### Crystals that contain carbon, calculated Fermi velocities

For 6 crystals that contain carbon, the Fermi velocities were computed at the LAK level in VASP and are listed here. The structures used here had been relaxed beforehand with rev-vdW-DF2. Unlike the other columns, the mean atomic mass followed directly from the formula.

| crystal | structure | mean Fermi velocity (×10⁵ m/s) | mean atomic mass (u) |
|---|---|---|---|
| GeSnPbC | R3m | 4.457 | 102.64 |
| MoGeSnC | R3m | 4.409 | 74.83 |
| NbGeSnC | R3m | 7.092 | 74.06 |
| SnGeSiC | R3m | 9.174 | 57.86 |
| B2TeC | P3m1 | 6.697 | 40.31 |
| SiC | WC type | 11.502 | 20.05 |

In most cases, the crystals with the higher Fermi velocity showed the lower mean atomic mass. GeSnPbC and MoGeSnC went against the tendency. The Fermi velocity was higher for GeSnPbC (4.457 ×10⁵ m/s) than for MoGeSnC (4.409 ×10⁵ m/s), while the mean atomic mass of GeSnPbC (102.64 u) was higher than that of MoGeSnC (74.83 u). SiC came out with the highest Fermi velocity, 11.502 ×10⁵ m/s, while MoGeSnC had the lowest Fermi velocity, 4.409 ×10⁵ m/s.